## Calculated distance to the site's neighbours, change in volume per atom and density of states near the Fermi level: point defects in crystals that contain silicon

This table covers 8 point defects in crystals that contain silicon. For each crystal it gives distance to the site's neighbours, change in volume per atom and density of states near the Fermi level, as calculated with r2SCAN in VASP.

| crystal | crystal structure | defect | mean distance to neighbours (Å) | change in volume (%) | DOS within 0.4 eV of the Fermi level (states/eV per atom) |
|---|---|---|---|---|---|
| SiC | Cm | Al-doped, cell of 30 atoms | 1.975 | 1.4 | 0.055 |
| Si7C | P-4m2 | O-doped, cell of 32 atoms | 2.320 | 0.7 | 0.026 |
| Si4GeSn3 | P-43m | 12.5% Ga | 2.566 | 0.7 | 0.177 |
| HfVSi | P4/nmm | Ge-doped, cell of 24 atoms | 2.664 | 0.4 | 0.440 |
| NbWSi4 | C2/m | 12.5% Ga | 2.677 | 1.7 | 0.284 |
| ZrTiSi4 | F222 | Hf-doped, cell of 36 atoms | 2.751 | -0.3 | 0.339 |
| Hf3Si2 | P4/mbm | Zr-doped, cell of 30 atoms | 2.778 | 0.3 | 0.623 |
| CaPtSi3 | I4mm | Sc-doped, cell of 25 atoms | 3.225 | -1.2 | 0.273 |

At 3.225 Å, Sc-doped CaPtSi3 has the largest distance to the site's neighbours in the table. At the other end stands Al-doped SiC, with 1.975 Å. Crystals with a larger distance to the site's neighbours mostly have a smaller change in volume per atom. The rule has exceptions. One exception is NbWSi4 with 12.5% Ga. Its distance to the site's neighbours of 2.677 Å exceeds the 2.320 Å of O-doped Si7C. Its change in volume per atom, 1.7 %, is nevertheless larger than the 0.7 % of O-doped Si7C. The distance to the site's neighbours hardly separates Ge-doped HfVSi (2.664 Å) from NbWSi4 with 12.5% Ga (2.677 Å). The change in volume per atom does, at 0.4 % against 1.7 %.